## Computed formation energy, mean nearest-neighbour distance and band gap for crystals that contain zinc

For 16 crystals that contain zinc, the formation energy, mean nearest-neighbour distance and band gap were calculated with PBE+D3 using SIESTA 5.4.2 and are given below. Mean atomic masses follow from the composition and are not outputs of the calculations.

```
crystal       structure  formation energy (eV/atom)  mean atomic mass (u)  mean nearest-neighbour distance (Å)  band gap (eV)
ZnAl2O4          spinel                     −2.7406                    26                                 1.94           4.03
MgZn2O3              Cm                     −2.0051                    34                                 1.99           1.56
MgZn2CdO4        I4/mmm                     −1.6743                    41                                 2.11           0.37
ZnPO3                R3                     −1.5763                    29                                 1.68           1.76
Mg5ZnS6          P4/mmm                     −1.5202                    32                                 2.58           1.41
MgZnNF            P-6m2                     −1.4208                    31                                 2.05           0.00
MgZnSe2             R3m                     −0.9526                    62                                 2.50           1.80
ZnS              P6_3mc                     −0.8843                    49                                 2.35           2.40
Zn5CdSeS5          P3m1                     −0.8692                    57                                 2.35           1.47
MgZn4Se5            R3m                     −0.7590                    68                                 2.48           1.54
Zn7Se2S5          I-4m2                     −0.7469                    55                                 2.37           1.92
ZnIn2S4             R3m                     −0.7042                    60                                 2.47           0.31
Zn2SiGeN4            Pc                     −0.6665                    36                                 1.86           2.56
ZnCdSe2          Pmc2_1                     −0.5929                    84                                 2.50           1.07
ZnCdSe2           P-4m2                     −0.5887                    84                                 2.51           0.98
Zn4Si2GeSnN8         P1                     −0.5830                    39                                 1.87           1.90
```

Crystals with a larger mean nearest-neighbour distance tend to have a higher mean atomic mass as well. Mg5ZnS6 departs from this trend: its mean nearest-neighbour distance of 2.58 Å exceeds the 2.35 Å of Zn5CdSeS5, yet its mean atomic mass of 32 u is lower than the 57 u of Zn5CdSeS5. With similar mean nearest-neighbour distances of 2.47 Å and 2.50 Å, ZnIn2S4 and ZnCdSe2 (Pmc2_1) still differ markedly in mean atomic mass: 60 u against 84 u. The largest mean nearest-neighbour distance belongs to Mg5ZnS6 (2.58 Å), the smallest to ZnPO3 (1.68 Å).

These results say nothing about the synthesis of the crystals, and several of them exist only as computed structures.